Ionisation energy, electron affinity, band gap and mean nearest-neighbour distance across a set of films with (100) faces that contain oxygen

The values in this table were calculated, not taken from elsewhere: ionisation energy, electron affinity, band gap and mean nearest-neighbour distance for 12 films with (100) faces that contain oxygen, from PBEsol runs in the unnamed code.

```
crystal         crystal structure                    film  ionisation energy (eV)  electron affinity (eV)  band gap (eV)  mean nearest-neighbour distance (Å)
HfSiO4(100)                Pmn2_1                   7.5 Å                    6.21                   2.771            3.4                                 1.79
Li2ScInO4(100)              I-4m2                   4.2 Å                    5.38                   2.895            2.5                                 2.09
ZrTiO4(100)                  Pmma                   9.7 Å                    6.45                   4.210            2.2                                 1.94
KAg2AsO4(100)               I-42m                  14.7 Å                    5.17                   4.808            0.4                                 1.97
Y2O3(100)                       –  11 Å, O at the surface                    5.20                   1.629            3.6                                 2.21
Sr2TaGaO6(100)               I4/m                  11.1 Å                    5.94                   2.640            3.3                                 2.03
ThSiO4(100)              I4_1/amd                  10.7 Å                    6.92                   2.546            4.4                                 1.75
PbO2(100)                    Pbcn                   7.6 Å                    7.76                   7.278            0.5                                 2.11
Li2VAlO4(100)                Pmmn                   4.0 Å                    2.68                   2.180            0.5                                 1.85
Zn2GaNO2(100)              Cmc2_1                   9.6 Å                    5.72                   4.250            1.5                                 1.91
MgBi2O6(100)             P4_2/mnm                   7.3 Å                    7.85                   7.039            0.8                                 2.05
Sr2TiO4(100)               I4/mmm                   7.7 Å                    4.06                   1.660            2.4                                 2.07
```

Across these crystals, knowing the mean nearest-neighbour distance told little about the band gap. Y2O3(100) had the largest mean nearest-neighbour distance in the table (2.21 Å), and ThSiO4(100) had the smallest mean nearest-neighbour distance (1.75 Å).